### Density of states near the Fermi level and maximum shift of a host atom for a set of point defects in crystals that contain iridium

Using VASP 6.6.1 with PBEsol, we obtained the density of states near the Fermi level and maximum shift of a host atom of 13 point defects in crystals that contain iridium, listed below.

```
crystal     crystal structure                                                             defect  DOS within 0.4 eV of the Fermi level (states/eV per atom)  max. shift of a host atom (Å)
IrWO4                    Cmmm                 O vacancy (next to 2 Ir and 1 W), cell of 23 atoms                                                       0.35                          0.588
Lu2AgIrBi2                R3m                                       Ir vacancy, cell of 23 atoms                                                       0.23                          0.163
MgIr2Si               Heusler                                Si-on-Ir antisite, cell of 32 atoms                                                       0.29                          0.046
Al6Pt3Ir                 P3m1                         Pt vacancy (site 1 of 3), cell of 29 atoms                                                       0.27                          0.082
Ba2IrO4                I4/mmm                         O vacancy (next to 1 Ir), cell of 34 atoms                                                       0.42                          0.252
Ir3Mo              Cu3Au type                                   H interstitial, cell of 33 atoms                                                       0.76                          0.076
ZrTaIr2Si2             Pmn2_1  Zr-on-Si antisite (next to 4 Ir, 2 Ta and 3 Zr), cell of 24 atoms                                                       0.53                          0.209
Ir2RuWO8                 Cmm2                                   H interstitial, cell of 25 atoms                                                       0.46                          0.322
IrRe3                  I4/mmm                                       Ir vacancy, cell of 31 atoms                                                       0.78                          0.066
IrRuO4                P-42_1m                O vacancy (next to 2 Ir and 1 Ru), cell of 23 atoms                                                       0.49                          0.242
Al3CuIrMo3               P3m1                                Ir-on-Cu antisite, cell of 32 atoms                                                       0.58                          0.112
LaIrSi3                  I4mm                  Ir-on-Si antisite (5-fold site), cell of 25 atoms                                                       0.35                          0.047
PdPtIr2Si4                 Pm                                  Pd interstitial, cell of 33 atoms                                                       0.19                          0.341
```

The density of states near the Fermi level does not follow the maximum shift of a host atom in any obvious way here.